For 18 crystals of three elements, the band gaps were calculated with HSE06, using VASP, and are collected in the following table. The crystal structures had been relaxed with r2SCAN before these calculations were made. The mean atomic mass is listed for reference. It follows from the formula and is not a result of the calculations.

```
crystal      structure  band gap (eV)  mean atomic mass (u)
MoSnS4             I-4            0.3                  57.1
Cu3AsSe4          Pmm2            0.0                  72.7
HfWO5               Pm            1.6                  63.2
ScBO3             R-3c            6.3                  20.8
CdPbO3            R-3c            0.5                  73.5
NbRhGe    half-Heusler            1.4                  89.5
SrCa2N2          P-3m1            2.6                  39.2
GaAgTe2          F-43m            0.0                 108.2
SiGeO4            Pnc2            5.4                  27.5
CdSiP2           I-42d            2.0                  50.6
TaNbO5            C2/m            3.2                  50.6
KNbO3             P4mm            2.9                  36.0
HfVO4           Pmc2_1            2.3                  48.9
AlGa2As3         I-4m2            1.8                  65.2
CaCN2         P6_3/mmc            4.8                  20.0
MgAs2O6        P-42_1m            1.9                  30.0
HfTaO4         P-42_1m            0.0                  70.6
TlPbBr3           Pnma            3.3                 130.3
```

A tendency can be seen for the band gap to be smaller where the mean atomic mass is higher. This does not hold for TlPbBr3 and MoSnS4. The mean atomic mass of TlPbBr3 is higher (130.3 u against 57.1 u), but its band gap is larger, at 3.3 eV against 0.3 eV.